This table collects calculated mean nearest-neighbour distance and work function for 12 films with (110) faces, obtained with PBEsol in the unnamed plane-wave code.

```
crystal         crystal structure                     film  mean nearest-neighbour distance (Å)  work function (eV)
NbVN2(110)                 Cmc2_1                    3.9 Å                               2.0023               3.021
TiN(110)                rock salt                    4.5 Å                               2.0415               3.288
V5S4(110)                    I4/m                   12.5 Å                               2.3160               3.645
ScInN2(110)                P4/mmm                    6.8 Å                               2.2254               3.896
GaBi(110)                       –  11 Å, Bi at the surface                               2.7284               4.037
CuSn4(110)                      –   8 Å, Sn at the surface                               2.6532               4.114
Al5Cu3Ru2(110)               C2/m                    7.9 Å                               2.4706               4.547
Ta3WMo2(110)               P4/mmm                    4.5 Å                               2.6445               4.650
FeNi(110)                  P4/mmm                    5.2 Å                               2.4435               4.826
Ga5Pt6Ge(110)                   –  10 Å, Ge at the surface                               2.5218               4.859
CoPd(110)                    Pmmm                    6.4 Å                               2.4769               5.165
AuPd(110)                       –  10 Å, Au at the surface                               2.7877               5.461
```

As a tendency, the mean nearest-neighbour distance increases with the work function, so crystals with a larger work function mostly show a larger mean nearest-neighbour distance. FeNi(110) goes against this tendency: its work function is larger than that of GaBi(110) (4.826 eV against 4.037 eV), yet its mean nearest-neighbour distance is smaller (2.4435 Å against 2.7284 Å).

Another exception is found for CoPd(110). With 5.165 eV, its work function is larger than the 4.114 eV of CuSn4(110), but its mean nearest-neighbour distance (2.4769 Å) is smaller than that of CuSn4(110) (2.6532 Å). Among these crystals, the mean nearest-neighbour distance is largest for AuPd(110) (2.7877 Å) and smallest for NbVN2(110) (2.0023 Å).